Computed distance to the site's neighbours and maximum gap near the Fermi level of point defects in crystals that contain arsenic

Each row is one of 13 point defects in crystals that contain arsenic. The columns hold distance to the site's neighbours and maximum gap near the Fermi level. The values come from r2SCAN calculations run in GPAW.

| crystal | crystal structure | defect | mean distance to neighbours (Å) | max. gap near the Fermi level (eV) |
|---|---|---|---|---|
| Ga2SbAs | Pmm2 | 25% Ge, −0.8% biaxial strain in the (100) plane | 2.45 | 0.33 |
| AlGa2Sb2As | Imm2 | Te-doped, cell of 30 atoms | 2.73 | 0.56 |
| Al2Ga3As5 | R3m | Sn-doped, cell of 30 atoms | 2.58 | 0.63 |
| Al4SbAs3 | P-43m | Sn-doped, cell of 32 atoms | 2.59 | 0.84 |
| AlIn2AsP2 | P3m1 | Te-doped, cell of 24 atoms | 2.83 | 1.07 |
| Al5GaAs6 | P3m1 | 5% Si | 2.42 | 1.10 |
| GaAlAs2 | R3m | Cd-doped, cell of 28 atoms | 2.59 | 1.14 |
| Al2AsP | R3m | 14.3% Sn | 2.59 | 1.20 |
| Al2GaAs3 | P3m1 | Hg-doped, cell of 24 atoms | 2.61 | 1.22 |
| Tl2SnAs2S6 | P-3 | Cd-doped, cell of 33 atoms | 2.53 | 1.30 |
| BAs | zinc blende | 12.5% Te | 2.22 | 1.31 |
| Al4As3P | Amm2 | Te-doped, cell of 32 atoms | 2.70 | 1.75 |
| AlAs | zinc blende | Zn-doped, cell of 32 atoms | 2.45 | 1.77 |

The maximum gap near the Fermi level ranges from 0.33 eV for Ga2SbAs with 25% Ge to 1.77 eV for Zn-doped AlAs. No clear trend links distance to the site's neighbours and maximum gap near the Fermi level in these data. For the 3 crystals that contain antimony, the maximum gap near the Fermi level averages 0.58 eV. For all others it averages 1.25 eV.